Calculated change in volume per atom and distance to the site's neighbours for point defects in crystals that contain aluminium

The following table holds calculated values of the change in volume per atom and distance to the site's neighbours for 9 point defects in crystals that contain aluminium. The calculations were done with LDA in CP2K.

| crystal | crystal structure | defect | change in volume (%) | mean distance to neighbours (Å) |
|---|---|---|---|---|
| ScAl3 | P4/mmm | 8.33% Ge, −1.5% biaxial strain in the (001) plane | 0.4 | 2.862 |
| Al2Se2BrCl | Pmm2 | 6.25% Sb, −1.2% biaxial strain in the (001) plane | 0.9 | 2.663 |
| AlInP2 | P-4m2 | 12.5% Ge | 1.5 | 2.492 |
| AlGa3Sb2As2 | Pmm2 | 25% Ge | 0.1 | 2.442 |
| Al4GaSb2As3 | R3m | Sn-doped, cell of 30 atoms | 2.1 | 2.715 |
| AlGaIn2P4 | P-4m2 | 12.5% Sn | 0.5 | 2.526 |
| AlP | zinc blende | 12.5% Te | 4.3 | 2.648 |
| Al2InPN2 | P3m1 | 25% C | 0.9 | 2.058 |
| AlIn2Sb2As | P3m1 | Mg-doped, +2% biaxial strain in the (0001) plane, cell of 24 atoms | 0.5 | 2.732 |

The largest distance to the site's neighbours in the table is found for ScAl3 with 8.33% Ge (2.862 Å), and the smallest for Al2InPN2 with 25% C (2.058 Å). No clear relation between the change in volume per atom and the distance to the site's neighbours can be seen in this table. The mean distance to the site's neighbours is 2.431 Å among the 4 crystals that contain phosphorus and 2.683 Å among the others.